Crystals that contain beryllium: mean nearest-neighbour distance, formation energy and band gap

We calculated the mean nearest-neighbour distance, formation energy and band gap of 11 crystals that contain beryllium with PBEsol, using SIESTA 5.4.2. The results are listed below.

| crystal | mean nearest-neighbour distance (Å) | formation energy (eV/atom) | band gap (eV) |
|---|---|---|---|
| LiBeSb (P6_3mc) | 2.54 | -0.2418 | 0.9 |
| Be2PtRu (P4/mmm) | 2.40 | -0.5105 | 0.0 |
| ZnBeHg2Te4 (Pmm2) | 2.61 | -0.1448 | 0.6 |
| BeInAs (P6_3/mmc) | 2.54 | 0.0608 | 0.0 |
| LiBeAs (P6_3/mmc) | 2.40 | -0.4067 | 1.3 |
| TiBeB (P-6m2) | 2.08 | -0.6099 | 0.0 |
| Be4CdTe4S (Imm2) | 2.34 | -0.3333 | 2.3 |
| BeGeP2 (R3m) | 2.20 | -0.1804 | 0.0 |
| CaBe3O4 (P-62c) | 1.68 | -2.8670 | 4.0 |
| Be4CdSe4S (Imm2) | 2.21 | -0.7048 | 2.8 |
| BaBe3O4 (P-62c) | 1.73 | -2.8818 | 4.4 |

The mean nearest-neighbour distance ranges from 1.68 Å for CaBe3O4 to 2.61 Å for ZnBeHg2Te4. There is a tendency for the formation energy to be higher when the mean nearest-neighbour distance is larger. Be2PtRu and BeGeP2 run counter to this tendency. The mean nearest-neighbour distance of Be2PtRu (2.40 Å) exceeds that of BeGeP2 (2.20 Å), whereas the formation energy of Be2PtRu (-0.5105 eV/atom) is lower than that of BeGeP2 (-0.1804 eV/atom).

The calculations do not tell us if every crystal here can be made. Some of them have not been made and exist only on paper.